**Computed mean nearest-neighbour distance and static permittivity of crystals that contain silicon**

The values in the table were obtained from PBE+D3(BJ) calculations in VASP 6.6.1 and cover the mean nearest-neighbour distance and static permittivity of 11 crystals that contain silicon.

<table>
<tr><th>crystal</th><th>mean nearest-neighbour distance (Å)</th><th>static relative permittivity</th></tr>
<tr><td>SiSeS (P3m1)</td><td>2.371</td><td>14</td></tr>
<tr><td>Si2CO2 (I-4m2)</td><td>1.718</td><td>7</td></tr>
<tr><td>SiSeS (Pbcm)</td><td>2.193</td><td>6</td></tr>
<tr><td>SiC (P6_3mc)</td><td>1.881</td><td>10</td></tr>
<tr><td>V2MoSiO10 (P-4)</td><td>1.679</td><td>13</td></tr>
<tr><td>GeSiC2 (P-6m2)</td><td>1.825</td><td>16</td></tr>
<tr><td>SiSeS (Ima2)</td><td>2.194</td><td>6</td></tr>
<tr><td>SiPCl (Ima2)</td><td>2.200</td><td>25</td></tr>
<tr><td>SiS2 (I-42d)</td><td>2.141</td><td>8</td></tr>
<tr><td>SiGe3C2O4 (C2)</td><td>1.785</td><td>8</td></tr>
<tr><td>SiS2 (CdI2 type)</td><td>2.303</td><td>12</td></tr>
</table>

In this set, the mean nearest-neighbour distance was largest for SiSeS (P3m1), with 2.371 Å, and smallest for V2MoSiO10, with 1.679 Å. In this table, the static permittivity and the mean nearest-neighbour distance showed no clear relation.